Here you will find 13 tellurium vacancies with their outward shift of the neighbours, defect formation energy and maximum shift of a host atom, each value calculated using PET-OMat-S as implemented in UPET.

| crystal | crystal structure | defect | mean outward shift of neighbours (Å) | defect formation energy (eV) | max. shift of a host atom (Å) |
|---|---|---|---|---|---|
| Ge2Sb2Te5 | Cm | Te vacancy (site 4 of 5), cell of 35 atoms | 0.17 | 1.3 | 0.3 |
| Zn2TeS | P3m1 | Te vacancy (site 3 of 3), cell of 35 atoms | -0.38 | 2.6 | 0.7 |
| SrLi3GaTe4 | P-43m | Te vacancy, cell of 35 atoms | 0.46 | 1.5 | 1.2 |
| GeSb2Te4 | – | Te vacancy (next to 3 Ge and 3 Sb), sheet, cell of 27 atoms | -0.15 | 1.3 | 0.5 |
| Mg2ZnCdTe4 | Cm | Te vacancy (next to 1 Cd, 2 Mg and 1 Zn), cell of 31 atoms | -0.14 | 2.9 | 1.5 |
| Ge4SnTe4S | Cm | Te vacancy (site 1 of 4), cell of 29 atoms | -0.13 | 1.9 | 1.0 |
| ScTaGe2Te2 | P4mm | Te vacancy (5-fold site), cell of 23 atoms | 0.05 | 2.2 | 0.1 |
| LiTa2AgTe6 | C2/m | Te vacancy (next to 2 Ag, 3 Ta and 7 Te), cell of 29 atoms | -0.29 | 0.8 | 1.3 |
| Mg3MnTe4 | P-4m2 | Te vacancy (next to 4 Mg), cell of 31 atoms | -0.26 | 3.6 | 0.7 |
| Zn4Te2SeS | P3m1 | Te vacancy (site 2 of 2), cell of 31 atoms | -0.10 | 2.7 | 1.1 |
| MgCdTe2 | P3m1 | Te vacancy (next to 3 Cd and 1 Mg), cell of 35 atoms | -0.14 | 2.7 | 1.5 |
| Cd2TeSe | P-4m2 | Te vacancy, cell of 31 atoms | -0.13 | 2.2 | 0.8 |
| Cs2Te3 | Cmc2_1 | Te vacancy (7-fold site), cell of 29 atoms | -0.31 | -0.7 | 0.5 |

The outward shift of the neighbours does not appear to depend in any clear way on the maximum shift of a host atom for these crystals. These are neutral defects. Any atom added or removed is taken from or given to the pure element.